### Crystals of space group I-4m2: computed elastic constant C13, Young's modulus, minimum direct gap and effective hole mass

The following table holds the elastic constant C13, Young's modulus, minimum direct gap and effective hole mass of 8 crystals of space group I-4m2. All values come from calculations with r2SCAN in VASP.

```
crystal	C13 (GPa)	Young's modulus (GPa)	minimum direct gap (eV)	hole mass (mₑ)
AlIn2Sb3	37.6	64.8	0.6	0.091
Al2GaSb3	39.4	82.9	1.0	0.153
MgCd2Te3	33.7	37.5	1.7	0.295
Al2GaAs3	53.9	115.0	1.7	0.219
Al4GaAs3P2	59.1	122.3	1.9	0.279
AlGa2P3	62.5	135.6	2.1	0.272
Al2GaP3	66.0	130.8	2.2	0.318
Al3As2P	59.6	119.1	2.2	0.299
```

The Young's modulus and the elastic constant C13 tend to move together: where the Young's modulus is higher, the elastic constant C13 is usually higher too. Al4GaAs3P2 departs from this tendency. Its Young's modulus is higher than that of Al3As2P (122.3 GPa against 119.1 GPa), but its elastic constant C13 is lower (59.1 GPa against 59.6 GPa). Going down the group in the series Al2GaP3 66.0 GPa, Al2GaAs3 53.9 GPa, Al2GaSb3 39.4 GPa, we see the elastic constant C13 decrease step by step. The largest value of the elastic constant C13 belongs to Al2GaP3 (66.0 GPa) and the smallest to MgCd2Te3 (33.7 GPa). For the 4 crystals that contain phosphorus, the mean elastic constant C13 is 61.8 GPa, compared with 41.1 GPa for the rest.